The following table presents the mean nearest-neighbour distance and density of 10 crystals that contain tungsten, as calculated with PBE using VASP.

| crystal | structure | mean nearest-neighbour distance (Å) | density (g/cm³) |
|---|---|---|---|
| NbVW2 | P2/m | 2.716 | 13.35 |
| WO3 | Pbcm | 1.819 | 6.71 |
| WMo4As3P2 | Cm | 2.486 | 9.06 |
| Cs2TiWBr6 | P-3m1 | 2.869 | 4.97 |
| Ba2CuWO6 | I4/m | 2.121 | 7.38 |
| Al3WN4 | P-6m2 | 2.064 | 7.28 |
| W2MoSe9 | Cmmm | 2.473 | 4.95 |
| ZrWSe4 | Pc | 2.578 | 7.20 |
| W2MoN3 | P-6m2 | 2.177 | 13.52 |
| NbCuWO6 | R3 | 1.898 | 6.54 |

The mean nearest-neighbour distance ranges from 1.819 Å for WO3 to 2.869 Å for Cs2TiWBr6. Within this table, the density and the mean nearest-neighbour distance show no clear relation to each other.